For 11 films with (110) faces, ionisation energy, electron affinity and minimum direct gap were calculated with HSE06 in VASP 6.6.1 and are given in the table. The crystal structures had been relaxed with r2SCAN beforehand.

| crystal | crystal structure | film | ionisation energy (eV) | electron affinity (eV) | minimum direct gap (eV) |
|---|---|---|---|---|---|
| HgSe(110) | zinc blende | 10.9 Å | 5.755 | 4.8 | 0.99 |
| SnPbTe2(110) | P4/mmm | 9.5 Å | 4.387 | 3.7 | 0.72 |
| CsCl(110) | CsCl type | 11.2 Å | 6.326 | 0.9 | 5.40 |
| GaN(110) | rock salt | 10.5 Å | 5.228 | 4.4 | 0.85 |
| InSb(110) | zinc blende | 11.7 Å | 4.904 | 3.7 | 1.20 |
| AlN(110) | rock salt | 15.7 Å | 5.433 | 3.0 | 2.48 |
| Mg2C(110) | antifluorite | 15.3 Å | 4.317 | 3.0 | 1.32 |
| HgS(110) | zinc blende | 4.2 Å | 6.094 | 4.0 | 2.07 |
| NaH(110) | rock salt | 11.9 Å | 4.813 | 1.1 | 4.35 |
| ThSiO4(110) | I4_1/amd | 10.1 Å | 8.078 | 2.3 | 5.81 |
| SnSe(110) | rock salt | 8.4 Å | 4.852 | 3.6 | 1.34 |

Of the crystals listed, HgSe(110) had the largest electron affinity, 4.8 eV, and CsCl(110) the smallest electron affinity, 0.9 eV. In most pairs of crystals, the one with the larger minimum direct gap had the smaller electron affinity.

The comparison of HgSe(110) with SnPbTe2(110) ran the other way. With 0.99 eV against 0.72 eV, HgSe(110) had the larger minimum direct gap, yet its electron affinity of 4.8 eV was larger than the 3.7 eV of SnPbTe2(110). The tendency also failed for HgS(110) compared with Mg2C(110): the minimum direct gap was 2.07 eV for HgS(110) and 1.32 eV for Mg2C(110), so HgS(110) had the larger minimum direct gap, but the electron affinity of HgS(110) (4.0 eV) was larger than that of Mg2C(110) (3.0 eV).